Defect formation energy and maximum shift of a host atom of hydrogen interstitials

This table covers 19 hydrogen interstitials. For each, the defect formation energy and maximum shift of a host atom were computed with MACE-MPA-0. MACE 0.3.16 was used.

```
crystal    crystal structure                                                                     defect  defect formation energy (eV)  max. shift of a host atom (Å)
TiSn3O8                 Cmmm                                           H interstitial, cell of 25 atoms                        -0.267                          0.281
BaCuN                   C2/c                                           H interstitial, cell of 37 atoms                        -0.260                          0.162
HfSiO4                  Cmmm                                           H interstitial, cell of 25 atoms                         0.095                          0.332
VAlC2                 P6_3mc                                           H interstitial, cell of 33 atoms                         0.202                          0.234
In2CdO4               spinel                                           H interstitial, cell of 29 atoms                         0.274                          0.374
Fe                       bcc                                           H interstitial, cell of 33 atoms                         0.402                          0.064
Al7Ni                 I4/mmm                                           H interstitial, cell of 33 atoms                         0.438                          0.350
MgB2                  P6/mmm                                           H interstitial, cell of 25 atoms                         0.563                          0.104
Al                       hcp                                           H interstitial, cell of 37 atoms                         0.596                          0.059
MgGeO3                   R-3                                           H interstitial, cell of 41 atoms                         0.602                          0.263
AlAg                    Pmmn  H interstitial, −1.2% biaxial strain in the (010) plane, cell of 33 atoms                         0.641                          0.194
TiNbSiGe                  Cm                                           H interstitial, cell of 33 atoms                         0.760                          0.942
ZnO              zinc blende                                           H interstitial, cell of 33 atoms                         0.797                          0.372
SiGeO4               P-42_1m                                           H interstitial, cell of 25 atoms                         0.862                          0.171
Si7Ge3                    Cm                                           H interstitial, cell of 31 atoms                         1.022                          0.535
Si3GeSnC3               P3m1                                           H interstitial, cell of 33 atoms                         1.024                          0.218
InP              zinc blende                                           H interstitial, cell of 33 atoms                         1.041                          0.779
ScAl2N3                 Immm                                           H interstitial, cell of 31 atoms                         1.214                          0.291
SrCl2               fluorite                                           H interstitial, cell of 25 atoms                         2.312                          0.057
```

Of all entries, the maximum shift of a host atom of the H interstitial in TiNbSiGe is largest (0.942 Å). That of the H interstitial in SrCl2 is smallest (0.057 Å). Between defect formation energy and maximum shift of a host atom, no clear connection appears in this table. Compare the H interstitial in Si3GeSnC3 and the H interstitial in InP. Their defect formation energy is close (1.024 eV, 1.041 eV). Their maximum shift of a host atom clearly differs (0.218 Å, 0.779 Å).